Using SIESTA with BLYP, I calculated the volume per atom and lattice parameter c of 6 crystals of space group Immm, and these are the values.

```
crystal    volume per atom (Å³)   c (Å)
Ti2TaVO8                   11.2  6.6987
AlInCu2F8                  14.2  7.6227
AlCo3                      12.0  8.1029
Mg2ZnO3                    10.1  9.1576
Mg2CdO3                    11.5  9.5762
ZrNb2N3                    11.8  9.7836
```

There is no clear pattern connecting the volume per atom with the lattice parameter c in these data.